This covers 11 crystals of space group Cm that contain nitrogen. For each one the table gives shear modulus and band gap, calculated with PBEsol in the unnamed code.

| crystal | shear modulus (GPa) | band gap (eV) |
|---|---|---|
| TiW2CN2 | 271 | 0.0 |
| NbW2CN2 | 250 | 0.0 |
| Ti3NbCN3 | 196 | 0.0 |
| Zr3HfTi2N6 | 169 | 0.0 |
| SiGeSnN4 | 157 | 1.1 |
| Sc2AlGaN4 | 139 | 0.9 |
| Sc2AlInN4 | 134 | 1.3 |
| Al5InN6 | 103 | 2.5 |
| Y2ScAlN4 | 102 | 0.5 |
| Sc2AlIn3N6 | 53 | 1.2 |
| Al2Ga3InAs4N2 | 48 | 0.7 |

The mean band gap is 1.4 eV for the 4 crystals that contain indium. For all others it is 0.4 eV. Crystals with a larger band gap mostly have a lower shear modulus. It's a tendency, not a rule. Compare Sc2AlInN4 with Al2Ga3InAs4N2. Sc2AlInN4 has a larger band gap (1.3 eV against 0.7 eV). Its shear modulus, though, is higher: 134 GPa against 48 GPa.